The following table gathers calculated band gaps for 10 crystals that contain tin. The calculations were performed in GPAW 26.7.0 at the PBE0@PBE level. Before these calculations, the structures were relaxed using PBE. Unlike the other columns, the mean atomic mass is fixed by the formula alone and was not calculated.

```
crystal,mean atomic mass (u),band gap (eV)
K2SnPbI6 (P4/mmm),116.6,1.991
GeSnTeSe (R3m),99.5,1.092
GeSnTeS (Cm),87.8,1.341
BaSn2PbO6 (P4/mmm),67.8,3.063
Ta2Sn2O7 (Fd-3m),64.7,3.365
ZrHfSn2O6 (P4/mmm),60.3,3.425
SnO2 (P6_222),50.2,4.192
MgSi2Ge2Sn3N8 (P1),43.4,2.286
SnPN3 (Amm2),38.3,3.379
Mg2SiSnO6 (R3),29.1,5.835
```

At 5.835 eV, the band gap of Mg2SiSnO6 is the largest in the table, whereas that of GeSnTeSe, at 1.092 eV, is the smallest. There is a general tendency for the mean atomic mass to be lower in those crystals whose band gap is larger. The tendency does not hold for Ta2Sn2O7 and MgSi2Ge2Sn3N8. Although the band gap of Ta2Sn2O7 is larger (3.365 eV as against 2.286 eV), its mean atomic mass of 64.7 u is higher than the 43.4 u of MgSi2Ge2Sn3N8. Those crystals that contain germanium, 3 in number, average 1.573 eV in band gap, whereas the rest average 3.607 eV.